Defect formation energy and maximum shift of a host atom of indium vacancies in crystals that contain phosphorus

Using MACE, I obtained the defect formation energy and maximum shift of a host atom of 17 indium vacancies in crystals that contain phosphorus at the MACE-MPA-0 level. These calculated values are listed in the table.

<table>
<tr><th>crystal</th><th>crystal structure</th><th>defect</th><th>defect formation energy (eV)</th><th>max. shift of a host atom (Å)</th></tr>
<tr><td>GaIn4P5</td><td>R3m</td><td>In vacancy (site 2 of 4), cell of 29 atoms</td><td>3.20</td><td>0.23</td></tr>
<tr><td>GaIn5P6</td><td>P-4m2</td><td>In vacancy (site 3 of 3), cell of 23 atoms</td><td>3.45</td><td>0.23</td></tr>
<tr><td>AlGa3In2P6</td><td>Cm</td><td>In vacancy (site 2 of 2), cell of 23 atoms</td><td>2.76</td><td>0.23</td></tr>
<tr><td>GaIn3P4</td><td>R3m</td><td>In vacancy (site 2 of 3), cell of 31 atoms</td><td>2.81</td><td>0.26</td></tr>
<tr><td>AlInP2</td><td>P-4m2</td><td>In vacancy, −1% biaxial strain in the (001) plane, cell of 31 atoms</td><td>2.71</td><td>0.28</td></tr>
<tr><td>GaInP2</td><td>P3m1</td><td>In vacancy, cell of 35 atoms</td><td>2.24</td><td>0.29</td></tr>
<tr><td>In3As2P</td><td>Imm2</td><td>In vacancy (next to 3 As and 1 P), cell of 29 atoms</td><td>2.26</td><td>0.31</td></tr>
<tr><td>In5As4P</td><td>R3m</td><td>In vacancy (site 1 of 5), cell of 29 atoms</td><td>2.32</td><td>0.32</td></tr>
<tr><td>In7As5P2</td><td>R3m</td><td>In vacancy (site 2 of 7), cell of 41 atoms</td><td>2.56</td><td>0.33</td></tr>
<tr><td>In2AsP</td><td>R3m</td><td>In vacancy (next to 1 As and 3 P), cell of 27 atoms</td><td>2.57</td><td>0.34</td></tr>
<tr><td>In4AsP3</td><td>Amm2</td><td>In vacancy (next to 1 As and 3 P), cell of 31 atoms</td><td>2.57</td><td>0.39</td></tr>
<tr><td>Ga2In3As4P</td><td>R3m</td><td>In vacancy (next to 3 As and 1 P), cell of 29 atoms</td><td>2.29</td><td>0.39</td></tr>
<tr><td>In6P5N</td><td>C222</td><td>In vacancy (next to 1 N), cell of 23 atoms</td><td>2.85</td><td>0.43</td></tr>
<tr><td>In3SbP2</td><td>I-4m2</td><td>In vacancy (next to 2 P and 2 Sb), cell of 29 atoms</td><td>1.39</td><td>0.50</td></tr>
<tr><td>Al2InAsP2</td><td>Imm2</td><td>In vacancy, cell of 29 atoms</td><td>2.36</td><td>0.56</td></tr>
<tr><td>Al2In2PN3</td><td>Pm</td><td>In vacancy (next to 2 N and 2 P), −2.4% biaxial strain in the (001) plane, cell of 31 atoms</td><td>-0.49</td><td>0.64</td></tr>
<tr><td>In4SbP3</td><td>Amm2</td><td>In vacancy (next to 3 P and 1 Sb), cell of 31 atoms</td><td>1.65</td><td>2.42</td></tr>
</table>

As a rule, though not without exception, a crystal with a larger maximum shift of a host atom has a lower defect formation energy here. I find a departure from this tendency in the In vacancy in In6P5N and the In vacancy in GaInP2. The maximum shift of a host atom is 0.43 Å for the In vacancy in In6P5N and 0.29 Å for the In vacancy in GaInP2, so it is larger for the In vacancy in In6P5N, yet the defect formation energy of the In vacancy in In6P5N, 2.85 eV, is higher than the 2.24 eV of the In vacancy in GaInP2. At 3.45 eV, the defect formation energy of the In vacancy in GaIn5P6 is the highest in the table. The lowest defect formation energy, -0.49 eV, belongs to the In vacancy in Al2In2PN3. Each defect is treated as neutral, and atoms exchanged in forming it are referred to the pure elements.